## A table of densities of states near the Fermi level for crystals of space group I4/mmm

The values in the table below are the densities of states near the Fermi level of 11 crystals of space group I4/mmm, calculated with LDA using FLEUR. I should add that the structures used here had already been relaxed with PBEsol. The column with the mean atomic mass needs no calculation, as it is fixed by the formula.

```json
[
  {"crystal": "LuCu2Si2", "mean atomic mass (u)": 71.65, "DOS within 0.2 eV of the Fermi level (states/eV per atom)": 0.20},
  {"crystal": "CaAu2Si2", "mean atomic mass (u)": 98.04, "DOS within 0.2 eV of the Fermi level (states/eV per atom)": 0.28},
  {"crystal": "Al3Ru2", "mean atomic mass (u)": 56.62, "DOS within 0.2 eV of the Fermi level (states/eV per atom)": 0.28},
  {"crystal": "YPd2Si2", "mean atomic mass (u)": 71.58, "DOS within 0.2 eV of the Fermi level (states/eV per atom)": 0.49},
  {"crystal": "BaIn4", "mean atomic mass (u)": 119.32, "DOS within 0.2 eV of the Fermi level (states/eV per atom)": 0.26},
  {"crystal": "CaNi2Si2", "mean atomic mass (u)": 42.73, "DOS within 0.2 eV of the Fermi level (states/eV per atom)": 0.58},
  {"crystal": "KGa2In2", "mean atomic mass (u)": 81.64, "DOS within 0.2 eV of the Fermi level (states/eV per atom)": 0.27},
  {"crystal": "HfH2", "mean atomic mass (u)": 60.17, "DOS within 0.2 eV of the Fermi level (states/eV per atom)": 0.17},
  {"crystal": "CaCu2Si2", "mean atomic mass (u)": 44.67, "DOS within 0.2 eV of the Fermi level (states/eV per atom)": 0.30},
  {"crystal": "CeCu2Si2", "mean atomic mass (u)": 64.68, "DOS within 0.2 eV of the Fermi level (states/eV per atom)": 1.22},
  {"crystal": "Ca2CuCl2O2", "mean atomic mass (u)": 35.23, "DOS within 0.2 eV of the Fermi level (states/eV per atom)": 0.13}
]
```

CeCu2Si2 comes out with the highest density of states near the Fermi level in the table (1.22 states/eV per atom), and Ca2CuCl2O2 with the lowest density of states near the Fermi level (0.13 states/eV per atom). Between the density of states near the Fermi level and the mean atomic mass I can see no clear relation in this table. Averaged over the 6 crystals that contain silicon, the density of states near the Fermi level is 0.51 states/eV per atom, compared with 0.22 states/eV per atom for the rest.